What follows is a table of Fermi velocity and density for 7 elemental crystals, all of it calculated with vdW-DF3-opt1 in Quantum ESPRESSO.

```
crystal	mean Fermi velocity (×10⁵ m/s)	density (g/cm³)
Ir (I4/mmm)	6.617	21.75
Pt (fcc)	4.242	21.30
Pt (I4/mmm)	6.557	21.07
W (fcc)	4.982	18.95
Ru (hcp)	6.483	12.47
Rh (I4/mmm)	5.272	12.16
Sb (fcc)	13.379	7.51
```

In this table I find no clear connection between the Fermi velocity and the density. The highest Fermi velocity in the table belongs to Sb, at 13.379 ×10⁵ m/s, and the lowest to Pt (fcc), at 4.242 ×10⁵ m/s. I find Pt (I4/mmm) and Ru close in Fermi velocity (6.557 ×10⁵ m/s and 6.483 ×10⁵ m/s) but well apart in density (21.07 g/cm³ and 12.47 g/cm³).